Computed formation energy, effective electron mass and minimum optical phonon frequency for crystals that contain hydrogen

The table below lists the formation energy, effective electron mass and minimum optical phonon frequency of 12 crystals that contain hydrogen, all calculated with PBEsol in the unnamed plane-wave code.

```
crystal           formation energy (eV/atom)  electron mass (mₑ)  min. optical phonon at Γ (cm⁻¹)
LiH2N (I-4)                            −0.56                 0.5                           115.86
SrCaH4 (Pmn2_1)                        −0.60                 0.9                            93.34
ZnH4SN2 (P2_1)                         −0.36                 0.6                            72.92
ZnH4SeN2 (P2_1)                        −0.33                 0.5                            55.52
MgZnH3F (Amm2)                         −0.74                 0.4                            45.51
RbKAl2H8 (Cmmm)                        −0.18                 0.4                          −104.14
Sr2ZnH6 (I4/mmm)                       −0.42                 0.4                          −149.32
Ba2ZnH6 (I4/mmm)                       −0.43                 0.4                          −221.39
KZnInH6 (P-6m2)                         0.20                 0.5                          −255.75
KLuZnH6 (P3m1)                         −0.17                 0.4                          −634.30
KLuMgH6 (P3m1)                         −0.24                 0.5                          −783.32
KLuCdH6 (P3m1)                         −0.08                 0.4                          −828.79
```

As a rule, though not always, a crystal with a higher minimum optical phonon frequency has a lower formation energy. ZnH4SeN2 and Ba2ZnH6 show that the rule can fail. The minimum optical phonon frequency is higher for ZnH4SeN2 (55.52 cm⁻¹) than for Ba2ZnH6 (−221.39 cm⁻¹), whereas the formation energy is higher for ZnH4SeN2 (−0.33 eV/atom) than for Ba2ZnH6 (−0.43 eV/atom). One more exception involves LiH2N and MgZnH3F. If we compare the two, the minimum optical phonon frequency of LiH2N is higher, 115.86 cm⁻¹ against 45.51 cm⁻¹. Its formation energy, however, is higher: −0.56 eV/atom for LiH2N and −0.74 eV/atom for MgZnH3F. When reading the phonon table, keep in mind that a negative value is the usual way of writing an imaginary frequency. Even a single one is enough to conclude that the structure is not stable in this form. These results say nothing about whether all of the crystals can be made. A number of them exist only on paper.